We calculated the lattice parameter a and band gap of 16 crystals of space group R3c. The method was HSE06. The calculations ran in the unnamed code. The mean atomic mass was not calculated. It is taken from the formula.

```
crystal  mean atomic mass (u)  a (Å)  band gap (eV)
GdGaO3                  54.99   5.44          5.594
LiNbO3                  29.57   5.13          5.128
LiNbSe3                 67.35   6.59          1.243
TiZnO3                  32.25   5.08          4.645
ScCrO3                  28.99   5.15          4.623
NaTaO3                  50.39   5.49          4.340
LiTaSe3                 84.96   6.58          1.347
ZnSnO3                  46.42   5.26          3.196
InBiO3                  74.36   5.86          4.381
CrBiO3                  61.79   5.50          3.538
ZnGeO3                  37.20   5.01          3.712
YInO3                   50.34   5.63          4.257
MgTiO3                  24.03   5.06          5.175
BiFeO3                  62.56   5.58          3.507
CdSnO3                  55.82   5.52          2.499
LiTaO3                  47.18   5.14          5.414
```

As a rule, a higher mean atomic mass goes with a larger lattice parameter a in this table. Not every pair follows the trend. For CrBiO3, the mean atomic mass is 61.79 u and the lattice parameter a is 5.50 Å. For YInO3, they are 50.34 u and 5.63 Å. So CrBiO3 has the higher mean atomic mass but the smaller lattice parameter a. Group the crystals by whether they contain lithium. There are 4 that do, with a mean lattice parameter a of 5.86 Å. The others have a mean lattice parameter a of 5.38 Å.